### A table of crystals that contain molybdenum with their transverse speed of sound, volume per atom and elastic constant C11

Calculations with r2SCAN in the unnamed plane-wave code supply the transverse speed of sound, volume per atom and elastic constant C11 of 17 crystals that contain molybdenum, and these values make up the table below.

```
crystal      structure  transverse speed of sound (km/s)  volume per atom (Å³)  C11 (GPa)
WMoC            I4_1md                             3.780                12.296        677
Ta2MoN3          P-6m2                             3.962                10.563        638
TaVMoC2            R3m                             3.768                11.441        477
V2FeMo         Heusler                             3.816                12.853        476
TiNbMoC2           R3m                             4.432                12.160        469
Zr2MoC2N          P3m1                             4.729                11.878        469
TiCo6Mo          P-6m2                             3.879                11.134        460
Nb2RuMo         P4/mmm                             3.173                16.228        426
WMoO6           P4/mmm                             4.776                13.643        412
TaNbMo2        Heusler                             2.610                16.654        399
WMoSi2Ge2         P4mm                             4.350                14.205        395
TaMo2            P-3m1                             2.817                16.308        386
V2Mo       cubic Laves                             3.235                14.154        340
TiTaMoP3          P3m1                             3.829                15.177        265
Zn3Mo       Cu3Au type                             3.188                13.997        245
AgMo3           P4/mmm                             2.587                16.109        229
Ti3Cu2Mo        P4/mmm                             2.464                14.809        215
```

The volume per atom and the transverse speed of sound tend to move in opposite directions: where the volume per atom is larger, the transverse speed of sound is mostly lower. The tendency does not hold in every case. Compare WMoSi2Ge2 and TaVMoC2: the former has the larger volume per atom (14.205 Å³ against 11.441 Å³), but its transverse speed of sound is higher (4.350 km/s against 3.768 km/s). The mean transverse speed of sound is 4.302 km/s among the 3 crystals that contain tungsten and 3.464 km/s among the rest. Of the crystals in the table, WMoO6 has the highest transverse speed of sound, at 4.776 km/s, and Ti3Cu2Mo the lowest, at 2.464 km/s.